## Computed densities of states near the Fermi level of crystals of four elements

The table lists the densities of states near the Fermi level of 10 crystals of four elements, which we calculate with rVV10 in VASP. Before these calculations, we relax the crystal structures with r2SCAN. The column for mean atomic mass follows directly from each formula and involves no calculation of the crystal.

| crystal | structure | mean atomic mass (u) | DOS within 0.2 eV of the Fermi level (states/eV per atom) |
|---|---|---|---|
| HfTa2Nb2Ge5 | R3m | 108.9 | 0.51 |
| Sr2RuSnO6 | P4/mmm | 49.1 | 0.29 |
| SrPdS2O | Cmcm | 54.8 | 0.47 |
| TaNbCo3Ru3 | P-4m2 | 94.2 | 1.11 |
| HfTa2Nb2Si5 | R3m | 86.7 | 0.51 |
| BaPdS2O | Cmcm | 64.8 | 0.49 |
| TiTaCo3Ru3 | P-4m2 | 88.6 | 1.22 |
| GaInCuO4 | R3m | 44.6 | 0.33 |
| ZrNbPb2O6 | P4/mmm | 69.5 | 0.46 |
| CaPdS2O | Cmcm | 45.3 | 0.48 |

Crystals with a higher mean atomic mass mostly have a higher density of states near the Fermi level as well. One exception involves HfTa2Nb2Ge5 and TiTaCo3Ru3. The mean atomic mass of HfTa2Nb2Ge5 is higher (108.9 u against 88.6 u), but its density of states near the Fermi level is lower (0.51 states/eV per atom against 1.22 states/eV per atom). Of all entries, TiTaCo3Ru3 has the highest density of states near the Fermi level, at 1.22 states/eV per atom, and Sr2RuSnO6 has the lowest, at 0.29 states/eV per atom. Such calculations cannot settle whether each crystal here can be made, and a few of them exist only on paper.